Below are the effective electron mass and effective hole mass of 7 crystals that contain magnesium. All values were calculated at the GLLB-SC level with GPAW. The crystal structures had been relaxed with PBEsol before these calculations.

```
crystal           electron mass (mₑ)  hole mass (mₑ)
MgZn5S6 (P3m1)                 0.214           0.563
MgHgS2 (P3m1)                  0.167           0.426
Mg2SiGeN4 (Pc)                 0.332           2.054
MgF2 (rutile)                  0.604           2.520
Mg2TeSe (Cm)                   0.257           0.683
MgRh2O4 (spinel)               0.760           2.827
Mg4H5F3 (Imm2)                 0.620           1.638
```

There is a general tendency for the effective electron mass to be larger in crystals whose effective hole mass is larger, with some departures. One departure from the trend: Mg2SiGeN4 has a larger effective hole mass than Mg4H5F3 (2.054 mₑ versus 1.638 mₑ), while its effective electron mass is smaller (0.332 mₑ versus 0.620 mₑ). MgHgS2 shows the smallest effective electron mass (0.167 mₑ), and MgRh2O4 the largest (0.760 mₑ).